The table lists the band gap and lattice parameter a of 8 crystals of space group P31c, calculated with PBEsol in the unnamed plane-wave code.

```json
[
  {"crystal": "Si3N4", "band gap (eV)": 4.551, "a (Å)": 7.771},
  {"crystal": "Si3Sb4", "band gap (eV)": 0.000, "a (Å)": 10.923},
  {"crystal": "Ge3As4", "band gap (eV)": 0.000, "a (Å)": 10.317},
  {"crystal": "Si3As4", "band gap (eV)": 0.239, "a (Å)": 10.047},
  {"crystal": "Si3P4", "band gap (eV)": 0.698, "a (Å)": 9.602},
  {"crystal": "Ge3N4", "band gap (eV)": 2.188, "a (Å)": 8.230},
  {"crystal": "Ge3Sb4", "band gap (eV)": 0.000, "a (Å)": 11.150},
  {"crystal": "Sn3N4", "band gap (eV)": 0.293, "a (Å)": 9.105}
]
```

The lattice parameter a ranges from 7.771 Å for Si3N4 to 11.150 Å for Ge3Sb4. There is an inverse tendency: where the band gap is larger, the lattice parameter a is usually smaller. The tendency does not hold for Si3P4 and Sn3N4. Although Si3P4 has a larger band gap (0.698 eV against 0.293 eV), its lattice parameter a is larger (9.602 Å against 9.105 Å). A mean lattice parameter a of 8.369 Å is found for the 3 crystals that contain nitrogen. The other crystals average 10.408 Å.